## Density of states near the Fermi level and Fermi velocity of crystals of the CsCl type

Using GPAW, I obtained the density of states near the Fermi level and Fermi velocity of 12 crystals of the CsCl type at the MS2 level. These calculated values are listed in the table. The structures used here had been relaxed with PBEsol in advance. The mean atomic mass follows from the formula and does not depend on the calculations.

| crystal | mean atomic mass (u) | DOS within 0.2 eV of the Fermi level (states/eV per atom) | mean Fermi velocity (×10⁵ m/s) |
|---|---|---|---|
| CoGe | 66 | 0.248 | 8.1 |
| CoPt | 127 | 2.007 | 2.0 |
| AlFe | 41 | 1.040 | 3.3 |
| ScRu | 73 | 0.724 | 6.2 |
| TiRu | 74 | 0.227 | 7.5 |
| ZnCu | 64 | 0.243 | 13.6 |
| AlRu | 64 | 0.784 | 5.6 |
| ZrRu | 96 | 0.260 | 8.0 |
| ZrCu | 77 | 1.375 | 2.9 |
| LiZn | 36 | 0.299 | 10.7 |
| CoSi | 44 | 0.166 | 6.9 |
| SrLa | 113 | 1.596 | 2.7 |

Crystals with a higher Fermi velocity tend to have a lower density of states near the Fermi level, although the trend is not strict. I find a departure from this tendency in LiZn and CoSi. The Fermi velocity is 10.7 ×10⁵ m/s for LiZn and 6.9 ×10⁵ m/s for CoSi, so it is higher for LiZn, yet the density of states near the Fermi level of LiZn, 0.299 states/eV per atom, is higher than the 0.166 states/eV per atom of CoSi. In this set, the density of states near the Fermi level is highest for CoPt and lowest for CoSi, at 2.007 states/eV per atom and 0.166 states/eV per atom respectively.